Calculated formation energies of crystals of space group P3m1 that contain carbon

For 9 crystals of space group P3m1 that contain carbon we computed the formation energies at the r2SCAN level in GPAW. The results are given in the following table. The mean atomic mass is not a calculated result. It follows directly from the formula.

| crystal | formation energy (eV/atom) | mean atomic mass (u) |
|---|---|---|
| NbW2Mo3C6 | −0.226 | 68.4 |
| VW2Mo3C6 | −0.213 | 64.9 |
| ZrAlWC | −0.429 | 78.5 |
| TaBC2 | 0.517 | 53.9 |
| Ge7C | 0.357 | 65.1 |
| TaW2Mo3C6 | −0.233 | 75.7 |
| TaNbCr2C2 | −0.214 | 67.0 |
| AlWCN | −0.338 | 59.2 |
| TaSi5C6 | −0.189 | 32.8 |

The highest formation energy in the table belongs to TaBC2 (0.517 eV/atom), and the lowest to ZrAlWC (−0.429 eV/atom). Broadly speaking, the crystals whose mean atomic mass is higher are the ones whose formation energy is lower. For TaNbCr2C2 against AlWCN it works the other way: the higher mean atomic mass belongs to TaNbCr2C2 (67.0 u against 59.2 u), but the formation energy of TaNbCr2C2 is higher (−0.214 eV/atom against −0.338 eV/atom). We can follow one group of the periodic table in the series VW2Mo3C6 −0.213 eV/atom, NbW2Mo3C6 −0.226 eV/atom, TaW2Mo3C6 −0.233 eV/atom. With each step down, the formation energy drops. For VW2Mo3C6 the mean atomic mass is 64.9 u and for Ge7C it is 65.1 u, which is nearly the same. The formation energies differ clearly, though, at −0.213 eV/atom and 0.357 eV/atom.